## Work function, density of states near the Fermi level, surface energy and maximum atomic spin moment of films that contain iron: Calculated Values

This table covers 7 films that contain iron. Their work function, density of states near the Fermi level, surface energy and maximum atomic spin moment come from LDA calculations run in SIESTA 5.4.2.

| crystal | crystal structure | film | work function (eV) | DOS within 0.2 eV of the Fermi level (states/eV per atom) | surface energy (J/m²) | max. spin moment of an atom (μB) |
|---|---|---|---|---|---|---|
| Fe2B(101) | I4/mcm | 4.7 Å | 4.56 | 0.852 | 3.6 | 2.34 |
| FeNi4(001) | Immm | 6.1 Å | 4.45 | 1.743 | 3.4 | 2.51 |
| FeCoNi(010) | Imm2 | 3.5 Å | 4.66 | 1.574 | 3.4 | 2.77 |
| Fe4Co(001) | I4/mmm | 21.1 Å | 3.88 | 1.063 | 3.6 | 2.90 |
| FeNi(100) | Pmmn | 5.0 Å | 4.08 | 1.309 | 3.4 | 2.91 |
| Fe2PdPt(110) | Pmmm | 8.7 Å | 5.23 | 0.949 | 2.4 | 2.94 |
| FeNiPd(010) | Imm2 | 5.3 Å | 4.62 | 1.205 | 2.9 | 3.12 |

FeNiPd(010) has the largest maximum atomic spin moment, 3.12 μB, while Fe2B(101) has the smallest, 2.34 μB. In most pairs, the crystal with the larger maximum atomic spin moment has the lower surface energy. Compare Fe4Co(001) with FeNi4(001): the maximum atomic spin moment is 2.90 μB against 2.51 μB, while the surface energy is 3.6 J/m² against 3.4 J/m², so Fe4Co(001) has the higher surface energy despite the larger maximum atomic spin moment. For FeNi(100), the maximum atomic spin moment is 2.91 μB and the surface energy 3.4 J/m². For Fe2PdPt(110), these are 2.94 μB and 2.4 J/m², close in the first but not in the second.